The table lists 10 crystals of space group Pmn2_1 with their band gaps on the k-point mesh, calculated with r2SCAN in VASP. Each crystal structure had been relaxed with PBE+U beforehand. Gaps under 0.1 eV are given as zero. Unlike the other columns, the mean atomic mass comes directly from the formula, not from the calculations.

\begin{tabular}{lrr}
\hline
crystal & gap on the k-point mesh (eV) & mean atomic mass (u) \\
\hline
SrHoMn2O6 & 0.0 & 45.84 \\
NaVMnO5 & 0.5 & 26.11 \\
Na2FeGeO4 & 0.0 & 29.81 \\
Li2CrSiO5 & 0.6 & 19.33 \\
SrPrMn2O6 & 0.0 & 43.44 \\
NaVB2O6 & 2.3 & 19.15 \\
Co3SiO5 & 0.8 & 31.65 \\
Li2FeSiO4 & 1.1 & 20.23 \\
VMnAgO5 & 0.2 & 36.72 \\
MnB4O7 & 4.0 & 17.51 \\
\hline
\end{tabular}

A higher mean atomic mass tends to go with a smaller band gap on the k-point mesh in this table. The tendency does not hold for Co3SiO5 and NaVMnO5. Although Co3SiO5 has the higher mean atomic mass, 31.65 u compared with 26.11 u, its band gap on the k-point mesh of 0.8 eV is larger than the 0.5 eV of NaVMnO5. The mean atomic mass is 19.33 u for Li2CrSiO5 and 19.15 u for NaVB2O6, nearly the same. The band gap on the k-point mesh, however, is 0.6 eV for Li2CrSiO5 and 2.3 eV for NaVB2O6.